The table gives effective electron mass and minimum direct gap of 9 crystals that contain barium. These are calculated values, obtained with PBE in GPAW. Mean atomic mass is included for reference. It is derived from the formula alone.

```
crystal,structure,electron mass (mₑ),minimum direct gap (eV),mean atomic mass (u)
BaCaSn2O6,Imm2,0.3,1.6,51
BaSc2HfO6,R32,0.5,2.8,50
BaSeS,Cc,0.3,1.1,83
Ba3ZrTi2O9,Pmm2,0.8,2.6,50
Ba2SO,P3m1,0.4,2.7,81
Ba3Ti2SnO9,Pmm2,1.0,2.5,51
BaAl4PbTe8,P422,0.3,1.7,105
Ba2ZrTiO6,Fm-3m,0.6,2.3,51
BaSr2MgGe2O8,P-3m1,0.4,3.8,44
```

In most cases, a larger minimum direct gap goes with a lower mean atomic mass. The trend fails for Ba2SO and BaCaSn2O6. Of the two, Ba2SO has the larger minimum direct gap, at 2.7 eV against 1.6 eV. Yet its mean atomic mass of 81 u is higher than the 51 u of BaCaSn2O6.